Using Elk with AM05, we calculated the minimum direct gaps of 8 crystals that contain aluminium. Here are the numbers. All calculations start from structures relaxed with r2SCAN. The mean atomic mass in the table comes straight from the formula, not from the calculations.

```
crystal           mean atomic mass (u)  minimum direct gap (eV)
AlP (wurtzite)                    29.0                    2.364
ScAl2InN4 (P2/m)                  33.7                    1.849
Al2AsP (Pmn2_1)                   40.0                    1.354
AlAgS2 (P-4m2)                    49.7                    1.564
AlInAsP (P3m1)                    61.9                    0.818
AlGa2As3 (I-4m2)                  65.2                    0.875
AlAgSe2 (P-4m2)                   73.2                    0.782
AlAgTe2 (P-4m2)                   97.5                    0.610
```

The minimum direct gap is largest for AlP (2.364 eV) and smallest for AlAgTe2 (0.610 eV). Crystals with a higher mean atomic mass tend to have a smaller minimum direct gap, though not in every case. For AlAgS2 against Al2AsP it works the other way: the higher mean atomic mass belongs to AlAgS2 (49.7 u against 40.0 u), but the minimum direct gap of AlAgS2 is larger (1.564 eV against 1.354 eV). For the series AlAgS2 1.564 eV, AlAgSe2 0.782 eV, AlAgTe2 0.610 eV, replacing the element with the next one down the group lowers the minimum direct gap every time.